Band gap and mean nearest-neighbour distance in single layers, calculated values

The band gap and mean nearest-neighbour distance of 6 single layers are given below. Each value is a calculated result. The calculations used PBEsol in SIESTA.

| crystal | band gap (eV) | mean nearest-neighbour distance (Å) |
|---|---|---|
| Ta2Nb2TeSe7 | 0.0 | 2.6150 |
| GeSeS | 0.0 | 2.4726 |
| CuSnO2 | 0.0 | 2.0080 |
| C | 0.0 | 1.4386 |
| HfSnTe2S2 | 0.0 | 2.6583 |
| Nb2PdSe6 | 0.0 | 2.5439 |

The mean nearest-neighbour distance ranges from 1.4386 Å to 2.6583 Å. The low end is C. The high end is HfSnTe2S2. In this table, the band gap and the mean nearest-neighbour distance show no clear relation.